The table lists density of states near the Fermi level, maximum atomic spin moment and volume per atom for 10 crystals of space group I4mm. All values were calculated at the PBE level with VASP.

| crystal | DOS within 0.2 eV of the Fermi level (states/eV per atom) | max. spin moment of an atom (μB) | volume per atom (Å³) |
|---|---|---|---|
| K2OsBrCl5 | 0.6 | 1.46 | 28.48 |
| TbRhSi3 | 1.1 | 5.68 | 17.13 |
| Fe2Co2Pd3 | 0.9 | 2.88 | 13.24 |
| K2OsBrF5 | 0.6 | 1.56 | 20.99 |
| LaNdCuO4 | 0.8 | 2.67 | 13.92 |
| SrCaIrO4 | 0.5 | 0.38 | 13.67 |
| Fe2NiNO | 0.8 | 3.45 | 10.23 |
| DyCo2GeSn | 1.6 | 4.56 | 17.90 |
| NaLuVO4 | 0.5 | 0.75 | 11.48 |
| SrCaRuO4 | 0.5 | 0.18 | 13.33 |

The values of density of states near the Fermi level give no clear indication of volume per atom here. For the 5 entries that contain oxygen, the mean volume per atom is 12.53 Å³. It is 19.55 Å³ for all other entries. Volume per atom ranges from 10.23 Å³ for Fe2NiNO to 28.48 Å³ for K2OsBrCl5.